We calculated the density and volume per atom of 14 crystals that contain tin with SevenNet-l3i5+D3(BJ) in SevenNet and give the results in the table. The column for mean atomic mass is taken from the formula alone.

| crystal | structure | mean atomic mass (u) | density (g/cm³) | volume per atom (Å³) |
|---|---|---|---|---|
| HfSn3Se8 | P-3m1 | 97 | 6.3 | 25.8 |
| Si3SnO8 | Pmmm | 28 | 5.1 | 9.0 |
| PtSn2Se5S | Cm | 95 | 6.8 | 23.3 |
| BaZrSn2O7 | Imma | 53 | 6.4 | 13.7 |
| SnO2 | P3_221 | 50 | 5.1 | 16.2 |
| SiGeSn2O8 | P-1 | 39 | 6.2 | 10.4 |
| Sn2SeS3 | Pmc2_1 | 69 | 4.8 | 23.9 |
| Ti2GeSnO8 | Immm | 35 | 5.3 | 10.8 |
| BaGe2SnO7 | Imma | 47 | 6.5 | 11.9 |
| Sn3N4 | Fd-3m | 59 | 7.3 | 13.4 |
| TiSnO3 | cubic perovskite | 43 | 5.9 | 12.1 |
| SnO2 | rutile | 50 | 6.7 | 12.4 |
| MgSnO2 | Imma | 44 | 4.4 | 16.7 |
| SnSiO4 | F-43m | 35 | 2.6 | 22.6 |

The mean atomic mass and the volume per atom tend to go together. A higher mean atomic mass usually comes with a larger volume per atom. SnO2 (rutile) and SnSiO4 go the other way. Although the mean atomic mass of SnO2 (rutile) is higher (50 u versus 35 u), its volume per atom of 12.4 Å³ is smaller than the 22.6 Å³ found for SnSiO4. The volume per atom ranges from 9.0 Å³ for Si3SnO8 up to 25.8 Å³ for HfSn3Se8.